Calculated net spin moment per atom and volume per atom of crystals that contain nickel

We calculated the net spin moment per atom and volume per atom of 13 crystals that contain nickel with PBEsol, using VASP 6.6.1, and collected the results in the table below.

\begin{tabular}{lrr}
\hline
crystal & net moment per atom (μB) & volume per atom (Å³) \\
\hline
Co2Ni2SiGe (P3m1) & 0.04 & 10.84 \\
ZnNi2O4 (spinel) & 0.28 & 9.70 \\
CdFeNiPb (P4mm) & 0.65 & 16.33 \\
CoNi4Pd2Pt (P4mm) & 0.68 & 12.15 \\
CoNi6 (C2/m) & 0.77 & 10.37 \\
MnAlNiAu (Pmmm) & 0.84 & 13.35 \\
FeNi4Pd2 (C2/m) & 0.86 & 11.85 \\
Fe3Ni (I4/mmm) & 0.89 & 10.30 \\
Fe3Co2Ni2W (Cmm2) & 0.97 & 11.06 \\
FeCo2Ni4Cu (Pmm2) & 1.00 & 10.58 \\
Co5Ni4Pt (P3m1) & 1.14 & 11.06 \\
Co3Ni2Rh (Amm2) & 1.21 & 11.03 \\
Mn2Fe5Ni (Amm2) & 1.65 & 10.75 \\
\hline
\end{tabular}

CdFeNiPb has the largest volume per atom in the table, at 16.33 Å³. ZnNi2O4 has the smallest volume per atom, at 9.70 Å³. There is no obvious link between the volume per atom and the net spin moment per atom here. Compare Co2Ni2SiGe and Co3Ni2Rh. Their volume per atom is nearly equal, 10.84 Å³ and 11.03 Å³, while their net spin moment per atom clearly differs, 0.04 μB and 1.21 μB.